For this exercise we took 8 crystals that contain selenium and calculated their effective hole mass and band gap with SCAN, using GPAW 26.7.0. The results are in the table. As a first step, done beforehand, the crystal structures had been relaxed with r2SCAN+D3(BJ).

```
crystal             hole mass (mₑ)  band gap (eV)
Ga4Se3S (Cm)                  0.35          1.511
Al2SeS (Cm)                   0.51          1.771
W4Se3S5 (Pm)                  0.75          1.078
GaIn3Se2S2 (P3m1)             0.30          1.022
Hf3Se5S (R3)                  0.34          0.871
GaIn3TeSeS2 (P3m1)            0.28          0.888
Ga2TeSe (P6_3mc)              0.27          0.825
In2SeS (Cm)                   0.37          1.397
```

Looking down the effective hole mass column, we found the largest value for W4Se3S5 (0.75 mₑ) and the smallest for Ga2TeSe (0.27 mₑ). Next we compared the band gap with the effective hole mass. Crystals with a larger band gap mostly had a larger effective hole mass as well, though not in every case. The trend breaks for Ga4Se3S and W4Se3S5. Although the band gap of Ga4Se3S is larger (1.511 eV, compared with 1.078 eV for W4Se3S5), the effective hole mass of Ga4Se3S is smaller (0.35 mₑ, compared with 0.75 mₑ). It was also useful to average by group. For the 4 crystals that contain gallium, the mean effective hole mass came to 0.30 mₑ, compared with 0.49 mₑ for the remaining crystals.